The following table holds calculated maximum atomic spin moment, formation energy and volume per atom for 21 crystals that contain sulfur. VASP was used with PBE+U for all of them.

| crystal | structure | max. spin moment of an atom (μB) | formation energy (eV/atom) | volume per atom (Å³) |
|---|---|---|---|---|
| Sr2GdAu5S6 | C2/m | 6.9 | -1.07 | 22.63 |
| CsCrS2O8 | P321 | 2.9 | -2.10 | 16.88 |
| Gd2Ir2S2O5 | I4/mmm | 6.8 | -1.84 | 16.23 |
| CrTlS2O8 | P321 | 2.9 | -1.91 | 15.91 |
| VTlS2O8 | P-1 | 1.9 | -2.01 | 15.49 |
| CrSO3F | Pnma | 4.4 | -1.64 | 15.38 |
| LiGdS2O8 | P-4n2 | 6.8 | -2.40 | 14.79 |
| K2FeS2O6 | C2/m | 3.8 | -1.92 | 14.56 |
| Mn2CrSO7 | P2_1 | 4.6 | -1.87 | 14.52 |
| Fe2S3O9 | P6_3/m | 4.3 | -1.64 | 14.41 |
| Fe2SO4 | P2_1/c | 3.8 | -1.58 | 13.96 |
| NaV3S2O14 | R32 | 0.0 | -2.08 | 13.38 |
| NaCoS2O8 | Pnnm | 2.0 | -1.82 | 13.23 |
| YVS2O8 | Aem2 | 0.0 | -2.31 | 13.13 |
| Fe3SO6 | R3 | 4.2 | -1.44 | 12.47 |
| Na2CoS2O6 | C2/m | 2.7 | -1.81 | 12.42 |
| V2CdS2O10 | Fddd | 1.9 | -1.93 | 12.18 |
| Cr2NiS2O10 | P-1 | 1.8 | -1.54 | 11.89 |
| LiFeSO4 | Cmcm | 2.9 | -1.63 | 11.35 |
| Mn2SO4F2 | C2/c | 4.7 | -2.29 | 11.12 |
| Na2Co2SO6 | P-1 | 2.7 | -1.52 | 11.04 |

No crystal in the table has a formation energy above that of Sr2GdAu5S6, which is -1.07 eV/atom. No crystal has one below that of LiGdS2O8, which is -2.40 eV/atom. The maximum atomic spin moment does not tell us much about the formation energy here. Sr2GdAu5S6 and Gd2Ir2S2O5 have nearly the same maximum atomic spin moment: 6.9 μB and 6.8 μB. Their formation energies differ clearly: -1.07 eV/atom and -1.84 eV/atom.